This table covers 11 crystals of space group I-4 that contain sulfur. For each of them it gives the isotopically pure lattice thermal conductivity at 300 K and Debye temperature. The values come from PBEsol calculations run in VASP 6.6.1.

<table>
<tr><th>crystal</th><th>lattice thermal conductivity at 300 K, single isotopes (W/(m K))</th><th>elastic Debye temperature (K)</th></tr>
<tr><td>BPS4</td><td>17</td><td>415</td></tr>
<tr><td>ZnGa2S4</td><td>13</td><td>339</td></tr>
<tr><td>LiGeBS4</td><td>8</td><td>357</td></tr>
<tr><td>Ga2CdS4</td><td>7</td><td>279</td></tr>
<tr><td>Al2CdS4</td><td>7</td><td>313</td></tr>
<tr><td>LiBePS4</td><td>7</td><td>374</td></tr>
<tr><td>AlPS4</td><td>6</td><td>311</td></tr>
<tr><td>GaAsS4</td><td>3</td><td>238</td></tr>
<tr><td>Ga2HgS4</td><td>3</td><td>252</td></tr>
<tr><td>ZnAgPS4</td><td>2</td><td>263</td></tr>
<tr><td>InAsS4</td><td>2</td><td>196</td></tr>
</table>

The table shows a tendency. A higher isotopically pure lattice thermal conductivity at 300 K usually comes with a higher Debye temperature. ZnGa2S4 and LiBePS4 go against this tendency. ZnGa2S4 has the higher isotopically pure lattice thermal conductivity at 300 K, 13 W/(m K) against 7 W/(m K). Yet its Debye temperature is lower, 339 K against 374 K. Split the table into the 4 crystals that contain phosphorus and the others. The mean Debye temperature is 341 K in the first group. It is 282 K in the second. No crystal in the table exceeds the Debye temperature of BPS4, which is 415 K. None falls below that of InAsS4, which is 196 K.